We calculated densities of states near the Fermi level for 14 crystals that contain silver. The method was WC, and the program was GPAW 26.7.0. All structures come from an earlier relaxation with PBEsol. Unlike the other columns, the mean atomic mass follows from the formula and was not calculated.

```
crystal	structure	DOS within 0.2 eV of the Fermi level (states/eV per atom)	mean atomic mass (u)
CoAgMo6	Pm-3	1.175	92.81
CoAg3	Pmm2	0.975	95.64
CuAgRu	I4mm	0.936	90.83
Ni4AgAuSn2	R3m	0.580	97.13
Ni2AgSn	Heusler	0.548	85.99
Ni4CuAgSn2	R3m	0.539	80.45
Co2AgPd2Si5	P4mm	0.511	57.90
LiAg3	I4/mmm	0.288	82.64
NaAg4Sb2	R-3m	0.285	99.71
CuAg2Sn	Pmn2_1	0.270	99.50
InCu2Ag	F-43m	0.266	87.45
Zn2AgAu	Heusler	0.232	108.90
AgWO3	cubic perovskite	0.225	67.94
Cs2GaAgCl6	P4/mmm	0.111	65.61
```

The density of states near the Fermi level and the mean atomic mass show no clear relation in this table.